**Table of ionisation energy, surface energy and mean nearest-neighbour distance for films with (110) faces that contain nitrogen**

The table below collects the ionisation energy, surface energy and mean nearest-neighbour distance for 9 films with (110) faces that contain nitrogen. Every value comes from an r2SCAN calculation carried out in VASP.

```
crystal       crystal structure    film  ionisation energy (eV)  surface energy (J/m²)  mean nearest-neighbour distance (Å)
YN(110)               rock salt   8.6 Å                     2.6                   2.54                                 2.33
NbN(110)                 I4_1md   5.1 Å                     3.0                   2.95                                 2.11
YScInN3(110)               I4mm   9.4 Å                     3.8                   1.01                                 2.25
AlN(110)            zinc blende   4.7 Å                     5.3                   2.64                                 1.82
InN(110)            zinc blende  10.6 Å                     5.3                   1.53                                 2.13
CuSi2N3(110)             Cmc2_1   4.7 Å                     5.5                   1.67                                 1.71
CuPN2(110)                I-42d   9.3 Å                     5.6                   1.64                                 1.71
NaNO2(110)                 Imm2  12.1 Å                     6.0                   0.17                                 1.55
BN(110)             zinc blende   5.1 Å                     6.7                   2.85                                 1.48
```

Looking at the ionisation energy and the mean nearest-neighbour distance side by side, one tends to fall as the other rises: a higher ionisation energy mostly comes with a smaller mean nearest-neighbour distance. Set against NbN(110), YScInN3(110) breaks the pattern: with 3.8 eV its ionisation energy is higher than the 3.0 eV of NbN(110), but with 2.25 Å its mean nearest-neighbour distance is larger than the 2.11 Å of NbN(110). The ionisation energy is highest for BN(110), with 6.7 eV, and lowest for YN(110), with 2.6 eV.